Here we look at 7 crystals that contain zirconium. For each one, the shear modulus, longitudinal speed of sound, volume per atom and Poisson's ratio were calculated with PET-OMat-S, using UPET 0.3.1.

```
crystal              shear modulus (GPa)  longitudinal speed of sound (km/s)  volume per atom (Å³)  Poisson's ratio
ScZr2V (Pmm2)                       20.6                               4.188                 21.22           0.3627
ZrHfSi3 (Cc)                        55.5                               5.386                 16.54           0.3158
ZrTi3Nb2N6 (P4/mmm)                128.1                               8.106                 10.59           0.2902
ZrHf3N4 (Cmmm)                     134.6                               5.973                 11.77           0.2717
Ba2Mg3Zr2Co2 (P2/m)                 19.9                               3.681                 25.45           0.2717
ZrHfAlN3 (P3m1)                    141.5                               7.067                 10.89           0.2545
Zr2Hf2CN3 (Cm)                     145.8                               6.519                 12.14           0.2448
```

The Poisson's ratio ranges from 0.2448 for Zr2Hf2CN3 up to 0.3627 for ScZr2V. The shear modulus and the Poisson's ratio tend to move in opposite directions in this table, although not without exception. Compare ZrHfSi3 with Ba2Mg3Zr2Co2. Although ZrHfSi3 has the higher shear modulus of the two (55.5 GPa and 19.9 GPa), its Poisson's ratio of 0.3158 is higher than the 0.2717 of Ba2Mg3Zr2Co2. The mean Poisson's ratio is 0.2653 for the 4 crystals that contain nitrogen, and 0.3167 for those that do not.

A calculation like this says nothing about whether all of these crystals can be made. Some exist only on paper.